The table lists work function, mean nearest-neighbour distance and surface energy for 9 films with (110) faces. We compute every value with PBEsol, running GPAW 26.7.0.

```
crystal       crystal structure    film  work function (eV)  mean nearest-neighbour distance (Å)  surface energy (J/m²)
MgTi(110)             CsCl type  11.8 Å                 4.1                               2.8372                  1.414
TiZn(110)             CsCl type  13.2 Å                 4.6                               2.6825                  2.127
Pd(110)                     fcc   5.5 Å                 5.1                               2.6798                  2.024
CuSn4(110)                 Ccce   8.3 Å                 4.1                               2.6541                  0.533
WMoSi4(110)                C2/m   8.9 Å                 5.0                               2.5407                  2.473
NbS2(110)                rutile   8.5 Å                 5.2                               2.3551                  0.441
CrCo2Si(110)            Heusler   3.9 Å                 4.7                               2.3406                  2.427
ZrTiN2(110)              P4/mmm   4.4 Å                 2.6                               2.1016                  1.553
Si2GeC(110)               I-42d   8.8 Å                 4.7                               2.0008                  1.593
```

We find no clear link between surface energy and work function across this table. We get a mean surface energy of 2.164 J/m² for the 3 crystals that contain silicon and 1.349 J/m² for all the others. Of all these crystals, NbS2(110) shows the lowest surface energy at 0.441 J/m², while WMoSi4(110) reaches 2.473 J/m², the highest surface energy here.